### Crystals of two elements and their density, mean nearest-neighbour distance and density of states near the Fermi level

r2SCAN+D3(BJ)-ATM+SOC calculations performed in the unnamed code provide the density, mean nearest-neighbour distance and density of states near the Fermi level of the 8 crystals of two elements collected here. No calculation is needed for the mean atomic mass, which follows from the composition given by the formula.

| crystal | density (g/cm³) | mean nearest-neighbour distance (Å) | DOS within 0.2 eV of the Fermi level (states/eV per atom) | mean atomic mass (u) |
|---|---|---|---|---|
| InSe (rock salt) | 6.5 | 2.9153 | 0.5 | 96.9 |
| AgAu3 (Cmmm) | 16.9 | 2.8923 | 0.3 | 174.7 |
| V2Pd (P4/nmm) | 8.4 | 2.5620 | 0.9 | 69.4 |
| InS (rock salt) | 5.5 | 2.8043 | 0.5 | 73.4 |
| Au5Pd (R32) | 18.0 | 2.8410 | 0.3 | 181.9 |
| Au5Sn (R32) | 16.9 | 2.9087 | 0.3 | 183.9 |
| WC (rock salt) | 15.7 | 2.1784 | 0.5 | 97.9 |
| Ti2Pd (P4/nmm) | 7.0 | 2.6719 | 1.2 | 67.4 |

No crystal in the table exceeds the density of Au5Pd (18.0 g/cm³), and none falls below that of InS (5.5 g/cm³). A higher density is, for most entries, accompanied by a higher mean atomic mass. The trend does not hold for V2Pd and InSe. Although the density of V2Pd, 8.4 g/cm³, is higher than that of InSe, 6.5 g/cm³, the mean atomic mass of V2Pd (69.4 u) is lower than that of InSe (96.9 u). InSe has heavier atoms than V2Pd but is nonetheless less dense. The reason is the volume per atom, which is 24.776 Å³ for InSe and 13.684 Å³ for V2Pd. The larger volume more than compensates for the heavier atoms. The mean density is 17.3 g/cm³ for the 3 crystals that contain gold and 8.6 g/cm³ for all other crystals in the table.